The table lists the volume per atom and density of 16 crystals of two elements, as calculated at the PBE level with VASP 6.6.1. Unlike the other quantities, the mean atomic mass follows from the composition alone and was not obtained from the calculations.

| crystal | mean atomic mass (u) | volume per atom (Å³) | density (g/cm³) |
|---|---|---|---|
| CsAs3 (Immm) | 89.4 | 30.5 | 4.87 |
| BBi3 (P6_3/mmc) | 159.4 | 28.8 | 9.18 |
| BeTe3 (Im-3m) | 98.0 | 27.1 | 6.01 |
| NbW2 (rutile) | 153.5 | 21.1 | 12.09 |
| TaIn2 (P6/mmm) | 136.9 | 21.0 | 10.84 |
| Si3P4 (I-43d) | 29.7 | 18.8 | 2.62 |
| CaOs2 (P4/mmm) | 140.2 | 18.4 | 12.68 |
| ScCl (P4/mmm) | 40.2 | 17.5 | 3.82 |
| BAs3 (P4/mmm) | 58.9 | 16.4 | 5.96 |
| Sn3C5 (Im-3m) | 52.0 | 12.8 | 6.73 |
| Ni3F2 (P-3m1) | 42.8 | 11.8 | 6.04 |
| TaN (Pmmn) | 97.5 | 10.8 | 14.97 |
| HfC4 (I4/mmm) | 45.3 | 10.7 | 7.03 |
| SiC (R3m) | 20.0 | 10.5 | 3.17 |
| SnH7 (F-43m) | 15.7 | 8.1 | 3.21 |
| MnB6 (C2/m) | 17.1 | 7.4 | 3.83 |

A higher mean atomic mass is, in most cases, accompanied by a larger volume per atom. TaN goes against this: its mean atomic mass is higher than that of Si3P4 (97.5 u against 29.7 u), yet its volume per atom is smaller (10.8 Å³ against 18.8 Å³). For CaOs2 relative to CsAs3, too, the tendency is not observed. With 140.2 u against 89.4 u, the mean atomic mass of CaOs2 is higher, whereas its volume per atom of 18.4 Å³ is smaller than the value of 30.5 Å³ found for CsAs3. The volume per atom ranges from 7.4 Å³ for MnB6 to 30.5 Å³ for CsAs3. The mean atomic mass of BeTe3, 98.0 u, is close to that of TaN, 97.5 u. The volume per atom, however, is 27.1 Å³ for BeTe3 and 10.8 Å³ for TaN.